For 15 crystals of space group C2/m that contain nitrogen, the table gives the band gaps that PBEsol calculations in GPAW yield. The crystal structures come from an earlier relaxation with PBE. We take the mean atomic mass from the chemical formula. No calculation is needed for it.

| crystal | mean atomic mass (u) | band gap (eV) |
|---|---|---|
| Al5InN6 | 28 | 3.209 |
| ScAl2Ga2N5 | 31 | 2.059 |
| Sc2Al3GaN6 | 27 | 1.679 |
| Sc2InN3 | 41 | 1.133 |
| ScAlN2 | 25 | 0.803 |
| Ga3InN4 | 48 | 0.736 |
| Sr2InSbN4 | 58 | 0.405 |
| Sc5GaN6 | 32 | 0.297 |
| Sc5ZrN6 | 33 | 0.000 |
| Zr4HfNb2N7 | 59 | 0.000 |
| ZrTi5N6 | 35 | 0.000 |
| HfTi2N3 | 53 | 0.000 |
| HfTa2W4N7 | 98 | 0.000 |
| Hf5CN4 | 96 | 0.000 |
| AlIn2Sb2N | 86 | 0.000 |

As a rule, the band gap is smaller where the mean atomic mass is higher. Compare Sr2InSbN4 with Sc5ZrN6: the mean atomic mass is 58 u for Sr2InSbN4 and 33 u for Sc5ZrN6, while the band gap is 0.405 eV and 0.000 eV. So the crystal with the higher mean atomic mass here has the larger band gap. The 5 crystals that contain aluminium have a mean band gap of 1.550 eV, the others a mean of 0.257 eV.